The following table gives Debye temperature, Poisson's ratio and density for 11 crystals of two elements, as calculated by UPET at the PET-OMat-S level.

| crystal | elastic Debye temperature (K) | Poisson's ratio | density (g/cm³) |
|---|---|---|---|
| TbBi (rock salt) | 173 | 0.288 | 9.517 |
| LaAg (CsCl type) | 177 | 0.325 | 7.268 |
| PbSe (rock salt) | 180 | 0.275 | 7.908 |
| MgAs4 (P2_1/c) | 275 | 0.251 | 4.473 |
| NiW (Pmm2) | 314 | 0.362 | 14.921 |
| FeRh (CsCl type) | 318 | 0.379 | 9.738 |
| Nb2Mo3 (C2/m) | 363 | 0.351 | 9.428 |
| LaAl2 (cubic Laves) | 368 | 0.197 | 4.727 |
| VRu (CsCl type) | 382 | 0.363 | 9.295 |
| MoP (I4_1md) | 535 | 0.273 | 7.251 |
| YN (rock salt) | 606 | 0.193 | 5.796 |

Of all entries, NiW has the highest density, at 14.921 g/cm³, and MgAs4 the lowest, at 4.473 g/cm³. In most cases, the higher the Poisson's ratio, the higher the density. One exception: Poisson's ratio is 0.251 for MgAs4 and 0.193 for YN, while density is 4.473 g/cm³ for MgAs4 and 5.796 g/cm³ for YN, so the density of MgAs4 is lower despite its higher Poisson's ratio. NiW and VRu have nearly the same Poisson's ratio (0.362 and 0.363) but clearly different density (14.921 g/cm³ and 9.295 g/cm³).